The table lists 8 crystals that contain nickel. For each crystal it gives the maximum atomic spin moment and volume per atom. All values were calculated with PBE in VASP 6.6.1.

```
crystal       structure  max. spin moment of an atom (μB)  volume per atom (Å³)
Nb3Ga4Co8Ni       Pm-3m                               0.9                  12.8
CoNi2Cu3           Pmmm                               1.7                  11.4
Rb2NiAs2           Cmcm                               0.0                  29.9
Sc4Ni2Pt5Ge2       Pbam                               0.0                  16.3
Hf9Fe8Ni3          I4/m                               0.4                  15.1
ScAl10Ni2          Cmcm                               0.0                  15.5
ScNi4Ge2       P4_2/mnm                               0.0                  13.5
Al5Co4Ni           P4/m                               0.3                  11.7
```

Crystals with a larger maximum atomic spin moment mostly have a smaller volume per atom. This is a tendency, not a strict rule. Compare Nb3Ga4Co8Ni with Al5Co4Ni. The maximum atomic spin moment is larger for Nb3Ga4Co8Ni, at 0.9 μB against 0.3 μB. The volume per atom of Nb3Ga4Co8Ni, 12.8 Å³, is nevertheless larger than that of Al5Co4Ni, 11.7 Å³. The mean maximum atomic spin moment is 1.0 μB for the 3 crystals that contain cobalt. It is 0.1 μB for the others.